The 10 point defects in crystals that contain indium in this table are compared by distance to the site's neighbours, substitution energy and change in volume per atom. The calculations used PBEsol and were run in the unnamed plane-wave code.

| crystal | crystal structure | defect | mean distance to neighbours (Å) | substitution energy (eV) | change in volume (%) |
|---|---|---|---|---|---|
| In | I4/mmm | Pb-doped, cell of 27 atoms | 3.3382 | 0.0 | 0.482 |
| In4Te3 | R-3m | Sb-doped, cell of 28 atoms | 3.0966 | 0.5 | 0.825 |
| GaIn2Sb3 | P3m1 | Sn-doped, cell of 24 atoms | 2.8825 | 0.5 | 2.510 |
| InP | rock salt | Cl-doped, cell of 32 atoms | 2.8624 | -2.1 | 1.271 |
| In2S3 | R-3c | Se-doped, cell of 40 atoms | 2.7025 | 0.3 | 0.707 |
| Ga5InAs6 | P3m1 | Zn-doped, cell of 48 atoms | 2.4294 | 0.5 | -0.539 |
| GaIn3P4 | Amm2 | Ti-doped, cell of 32 atoms | 2.3946 | -0.1 | -0.859 |
| Ba3In2O5F2 | I4/mmm | Cd-doped, cell of 24 atoms | 2.1399 | 2.6 | 0.443 |
| AlIn3B2Sb6 | C222 | Si-doped, cell of 24 atoms | 2.0753 | 0.3 | -2.585 |
| InN | wurtzite | Rh-doped, cell of 36 atoms | 1.9737 | 3.2 | -0.528 |

There is a general tendency for the change in volume per atom to be larger where the distance to the site's neighbours is larger. The tendency does not hold for Pb-doped In and Cl-doped InP. The distance to the site's neighbours of Pb-doped In, 3.3382 Å, is larger than that of Cl-doped InP, 2.8624 Å, but its change in volume per atom, 0.482 %, is smaller than the 1.271 % of Cl-doped InP. No crystal in the table exceeds the distance to the site's neighbours of Pb-doped In, which is 3.3382 Å, and none falls below that of Rh-doped InN, which is 1.9737 Å. Defect energies are for neutral defects, with atoms exchanged with the pure elements.